# Calculated band gaps of crystals of three elements

Calculations with HSE06 in Quantum ESPRESSO give the band gaps of the 7 crystals of three elements collected in the table. The geometries were not relaxed with the method used here but beforehand with PBEsol. The column for mean atomic mass is included for comparison. It is fixed by the formula rather than obtained from the calculations.

```
crystal                    mean atomic mass (u)  band gap (eV)
TiSiO4 (I-4)                                 23          5.875
CaTiO3 (cubic perovskite)                    27          3.423
LiNbO3 (C2/m)                                30          4.496
KYO2 (R-3m)                                  40          5.597
Zr2SN2 (P6_3/mmc)                            49          1.452
LaClO (P4/nmm)                               63          5.592
LaIO (P4/nmm)                                94          4.778
```

The largest band gap in the table belongs to TiSiO4, at 5.875 eV, and the smallest to Zr2SN2, at 1.452 eV. In this table, band gap and mean atomic mass show no clear relation to each other.